# Table of volume per atom and density for crystals that contain niobium

The table lists volume per atom and density for 9 crystals that contain niobium, calculated with PET-OMat-S in UPET. The mean atomic mass is not a calculated result but follows from the formula.

```
crystal,structure,volume per atom (Å³),mean atomic mass (u),density (g/cm³)
ZrNbC2,P-3m1,12.2,52.04,7.088
NbN,wurtzite,13.4,53.46,6.606
Hf2Nb3C2N3,C2/m,11.6,70.17,10.057
TiNbAl2Ru4,R-3m,14.5,74.88,8.575
HfNbPC,P4/mmm,14.6,78.60,8.926
Nb6ZnNi,Pm-3,17.0,85.19,8.311
HfTa3NbC5,Imm2,11.5,87.43,12.628
Ta3Nb3Si4,Amm2,16.0,93.39,9.696
NbIr,P4/mmm,16.2,142.56,14.621
```

Of all entries, NbIr reaches the highest density, 14.621 g/cm³, while NbN has the lowest density, 6.606 g/cm³. Sorting by mean atomic mass roughly sorts by density as well, with higher densities mostly among crystals of higher mean atomic mass. Not every pair fits. Although the mean atomic mass of Nb6ZnNi is higher than that of Hf2Nb3C2N3 (85.19 u, 70.17 u), its density, 8.311 g/cm³, is lower than the 10.057 g/cm³ of Hf2Nb3C2N3. Although its atoms are heavier, Nb6ZnNi is less dense than Hf2Nb3C2N3. The reason is the volume per atom, 17.0 Å³ for Nb6ZnNi against 11.6 Å³ for Hf2Nb3C2N3, since density is mean atomic mass over volume per atom.